For 14 crystals that contain ruthenium, the densities of states near the Fermi level were calculated with LAK. The program used was VASP 6.6.1. The table below shows the results. All structures had first been relaxed with PBEsol. The properties were then calculated with another method. The column with the mean atomic mass was not calculated. It is obtained from the formula of each crystal.

```
crystal,DOS within 0.2 eV of the Fermi level (states/eV per atom),mean atomic mass (u)
Ru6SiGe (R-3m),1.16,88
ScZrNi3Ru3 (P-4m2),0.88,77
PtRu9 (P-6m2),0.83,110
Ru6GeSn (R-3m),0.59,100
CrRuCN (P-6m2),0.58,45
NbNiRuSi2 (I-4m2),0.49,62
RuSi (R-3m),0.48,65
KRu2BiO6 (P4/mmm),0.46,55
RuBiO3 (P4mm),0.44,72
MnCoRu2Ge2 (P3m1),0.40,77
NbRu2N3 (I4/mmm),0.38,56
CoRuSi4 (P4/mmm),0.35,45
SrRuO3 (I4/mcm),0.24,47
Ni2RuSi6 (Immm),0.21,43
```

The highest density of states near the Fermi level in the table belongs to Ru6SiGe (1.16 states/eV per atom), and the lowest to Ni2RuSi6 (0.21 states/eV per atom). As a rule of thumb for this table, the higher the density of states near the Fermi level, the higher the mean atomic mass. Not every pair of crystals follows it. Compare CrRuCN and MnCoRu2Ge2. CrRuCN has the higher density of states near the Fermi level, 0.58 states/eV per atom against 0.40 states/eV per atom. Its mean atomic mass, however, is lower: 45 u against 77 u. Although Ru6GeSn and CrRuCN are almost equal in density of states near the Fermi level (0.59 states/eV per atom, 0.58 states/eV per atom), they differ clearly in mean atomic mass (100 u, 45 u).